On the density of states near the Fermi level, change in volume per atom and distance to the site's neighbours of point defects in crystals that contain oxygen

Using the unnamed code with PBE, the density of states near the Fermi level, change in volume per atom and distance to the site's neighbours were computed for 7 point defects in crystals that contain oxygen. The table below summarises the results.

```
crystal    crystal structure                      defect  DOS within 0.4 eV of the Fermi level (states/eV per atom)  change in volume (%)  mean distance to neighbours (Å)
ReMoO6                  P4mm  Nb-doped, cell of 32 atoms                                                        0.2                 2.058                           1.9956
Sr2MgReO6              Fm-3m   F-doped, cell of 40 atoms                                                        0.3                 0.629                           2.0755
HfWO4                     Pc   F-doped, cell of 24 atoms                                                        0.4                 1.093                           2.2601
VO2                 P4_2/mnm  Zr-doped, cell of 24 atoms                                                        0.5                 3.832                           2.0851
BaSrRu2O6               Amm2   N-doped, cell of 30 atoms                                                        0.5                 0.334                           1.7800
LiCo2O4                 P2/m                      25% Fe                                                        0.5                 0.547                           1.8803
Ru2O3                   C2/c                     16.7% F                                                        0.6                 4.227                           2.2281
```

- The largest change in volume per atom in the table was that of Ru2O3 with 16.7% F (4.227 %), and the smallest was that of N-doped BaSrRu2O6 (0.334 %).
- On the whole, where the change in volume per atom was larger, the distance to the site's neighbours was larger too.
- One exception was Zr-doped VO2, whose change in volume per atom of 3.832 % was larger than the 1.093 % of F-doped HfWO4, while its distance to the site's neighbours, 2.0851 Å, was smaller than that of F-doped HfWO4, 2.2601 Å.